Computed density of states near the Fermi level and distance to the site's neighbours for a set of point defects in crystals that contain hafnium

This step of the workflow collects the density of states near the Fermi level and distance to the site's neighbours of 7 point defects in crystals that contain hafnium, each calculated with r2SCAN+D3(BJ)-ATM using the unnamed code.

| crystal | crystal structure | defect | DOS within 0.4 eV of the Fermi level (states/eV per atom) | mean distance to neighbours (Å) |
|---|---|---|---|---|
| ZrHfTiN3 | P3m1 | 11.1% Sc | 0.33 | 2.2462 |
| Hf3Te2S4 | P3m1 | Zr-doped, cell of 36 atoms | 0.20 | 2.5884 |
| ZrHfTe2Se2 | P3m1 | 12.5% Bi | 0.22 | 3.0691 |
| HfB2 | P6/mmm | Al-doped, cell of 54 atoms | 0.09 | 1.9928 |
| HfNbCN | R3m | 7.69% Zr | 0.31 | 2.2823 |
| Hf3MoN4 | Pmn2_1 | 16.7% Nb | 0.34 | 2.2327 |
| HfWO4 | Cmmm | 12.5% Sb, −1% biaxial strain in the (001) plane | 0.49 | 2.2397 |

The highest density of states near the Fermi level in the table belongs to HfWO4 with 12.5% Sb (0.49 states/eV per atom), and the lowest to Al-doped HfB2 (0.09 states/eV per atom). Knowing the distance to the site's neighbours of a crystal in this set says little about its density of states near the Fermi level. Although HfNbCN with 7.69% Zr and HfWO4 with 12.5% Sb are close in distance to the site's neighbours (2.2823 Å and 2.2397 Å), their density of states near the Fermi level is clearly not the same, at 0.31 states/eV per atom for HfNbCN with 7.69% Zr and 0.49 states/eV per atom for HfWO4 with 12.5% Sb.